## Comparing lattice parameter a and bulk modulus among crystals with the fcc structure

The following table gives calculated values for the lattice parameter a and bulk modulus of 17 crystals with the fcc structure. The calculations were carried out in UPET 0.3.1 with PET-OMAD-S.

| crystal | a (Å) | bulk modulus (GPa) |
|---|---|---|
| K | 6.5751 | 3.2 |
| Ba | 6.1663 | 6.7 |
| Sr | 5.9239 | 11.6 |
| Li | 4.3248 | 13.4 |
| La | 5.1304 | 27.8 |
| Mg | 4.4835 | 40.8 |
| Sc | 4.5508 | 49.2 |
| Al | 4.0149 | 81.6 |
| Hf | 4.4235 | 110.0 |
| Be | 3.1645 | 133.9 |
| Au | 4.0767 | 161.1 |
| Pt | 3.9147 | 263.6 |
| Tc | 3.8331 | 266.3 |
| Mn | 3.4612 | 277.4 |
| Fe | 3.4038 | 300.3 |
| Ru | 3.7677 | 326.9 |
| Re | 3.8803 | 367.6 |

- In most cases, a crystal whose lattice parameter a is larger has a bulk modulus that is lower.
- The trend does not hold for Re and Be. Although the lattice parameter a of Re is larger (3.8803 Å compared with 3.1645 Å), its bulk modulus of 367.6 GPa is higher than the 133.9 GPa of Be.
- Of the crystals in the table, Re has the highest bulk modulus, 367.6 GPa, and K has the lowest, 3.2 GPa.